Crystals that contain platinum: mean nearest-neighbour distance, formation energy and density

This table gives calculated mean nearest-neighbour distance, formation energy and density for 9 crystals that contain platinum. The method is SCAN, and the calculations were done in GPAW 26.7.0.

\begin{tabular}{lrrr}
\hline
crystal & mean nearest-neighbour distance (Å) & formation energy (eV/atom) & density (g/cm³) \\
\hline
TaPtRu2 (Heusler) & 2.6835 & -0.118 & 16.14 \\
AlPt (CsCl type) & 2.6294 & -1.180 & 13.18 \\
PtBi (CsCl type) & 3.0036 & 0.079 & 16.08 \\
In2Pt (antifluorite) & 2.7447 & -0.686 & 11.08 \\
NbInPt (half-Heusler) & 2.6758 & -0.745 & 11.34 \\
NbGaPt (half-Heusler) & 2.5874 & -0.936 & 11.14 \\
ZrPtGe (half-Heusler) & 2.6484 & -1.338 & 10.42 \\
BaPt (NiAs type) & 2.9601 & -0.923 & 9.12 \\
PtBi (NiAs type) & 2.7942 & -0.315 & 15.05 \\
\hline
\end{tabular}

At one end of the density column stands TaPtRu2 with 16.14 g/cm³. At the other end stands BaPt with 9.12 g/cm³. Crystals with a higher density tend to have a higher formation energy as well. Not every crystal fits. AlPt has the higher density (13.18 g/cm³, against 11.08 g/cm³ for In2Pt) but the lower formation energy (-1.180 eV/atom, against -0.686 eV/atom). The 3 crystals that have the half-Heusler structure have a mean density of 10.97 g/cm³. For the others, the mean is 13.44 g/cm³.